Crystals of space group P4/mmm: net spin moments per atom

For this report, 8 crystals of space group P4/mmm were studied. Their net spin moments per atom, as calculated with r2SCAN in the unnamed code, are shown in the table. A separate method, PBEsol, was used to relax the crystal structures before these calculations were made. It should be said that the mean atomic mass is taken from the formula and not from the calculations.

```
crystal     net moment per atom (μB)  mean atomic mass (u)
RbFeF4                           0.0                 36.22
FeNi                             1.7                 57.27
CoRu2Sn                          1.0                 94.95
MnMo                             0.0                 75.44
Sr3Ru2SnO9                       0.3                 48.51
FeNi2Pt                          1.3                 92.08
MnFe3Ni12                        1.3                 57.92
ZnFe2Pd                          0.0                 70.87
```

A mean net spin moment per atom of 1.4 μB is found for the 3 crystals that contain nickel, while the other crystals have a mean of 0.3 μB. Knowing the net spin moment per atom of a crystal here does not say much about its mean atomic mass.